For 6 crystals that contain germanium, the minimum optical phonon frequency, volume per atom and maximum zone-centre phonon frequency without LO shift were calculated with r2SCAN using VASP, and the table gives the results.

```
crystal      structure  min. optical phonon at Γ (cm⁻¹)  volume per atom (Å³)  max. phonon at Γ, no LO shift (cm⁻¹)
CdGeAs2          I-42d                               47                 25.31                                 262.1
Si2GeSn           Pmm2                               85                 24.12                                 450.7
Si7Ge             Amm2                               92                 20.40                                 509.3
In2Ge     antifluorite                               97                 26.54                                 116.7
ScNi2Ge2        I4/mmm                              103                 14.88                                 277.3
Si9Ge              I-4                              159                 20.34                                 511.5
```

The volume per atom ranges from 14.88 Å³ for ScNi2Ge2 to 26.54 Å³ for In2Ge. Where the volume per atom is larger, the maximum zone-centre phonon frequency without LO shift is usually lower. Compare Si7Ge with ScNi2Ge2: the volume per atom is 20.40 Å³ against 14.88 Å³, while the maximum zone-centre phonon frequency without LO shift is 509.3 cm⁻¹ against 277.3 cm⁻¹, so Si7Ge has the higher maximum zone-centre phonon frequency without LO shift despite the larger volume per atom.